Calculated substitution energy, change in volume per atom and distance to the site's neighbours for zinc-doped crystals

Each row is one of 11 zinc-doped crystals. The columns give the substitution energy, change in volume per atom and distance to the site's neighbours. These are calculated values (PBE, GPAW 26.7.0).

| crystal | crystal structure | defect | substitution energy (eV) | change in volume (%) | mean distance to neighbours (Å) |
|---|---|---|---|---|---|
| CoSi2 | fluorite | Zn-doped, cell of 24 atoms | 2.270 | 2.550 | 2.4758 |
| Li3PSe4 | I-42m | Zn-doped, cell of 32 atoms | 1.658 | 0.081 | 2.4892 |
| CaAl2Si2 | P-3m1 | Zn-doped, cell of 30 atoms | 0.377 | −0.037 | 2.5493 |
| Al10WMo | P312 | Zn-doped, cell of 36 atoms | 0.418 | −0.144 | 2.7856 |
| Al5Ga3As8 | P3m1 | Zn-doped, cell of 48 atoms | 0.783 | −0.161 | 2.4778 |
| AlGa2As3 | I-4m2 | Zn-doped, cell of 30 atoms | 0.819 | −0.248 | 2.4705 |
| GaCuSeS | I2_12_12_1 | Zn-doped, cell of 32 atoms | 0.233 | −0.263 | 2.4101 |
| Ga4BiSb3 | P-4m2 | Zn-doped, cell of 32 atoms | 0.255 | −0.388 | 2.7012 |
| BaSrAl8 | C2/m | Zn-doped, cell of 30 atoms | −0.198 | −0.462 | 2.6494 |
| Li9Al4 | C2/m | Zn-doped, cell of 26 atoms | 0.127 | −0.593 | 2.9413 |
| Li | hcp | Zn-doped, cell of 36 atoms | −0.425 | −2.572 | 2.9406 |

The change in volume per atom is largest for Zn-doped CoSi2 (2.550 %) and smallest for Zn-doped Li (−2.572 %). Compare the change in volume per atom and substitution energy columns. Mostly, where the change in volume per atom is larger, the substitution energy is higher too.

Not all crystals follow it. Zn-doped CaAl2Si2 has a larger change in volume per atom than Zn-doped AlGa2As3, −0.037 % versus −0.248 %. Its substitution energy, however, is lower: 0.377 eV versus 0.819 eV. 3 crystals in the table contain lithium. Their mean change in volume per atom is −1.028 %. For the others, the mean is 0.106 %.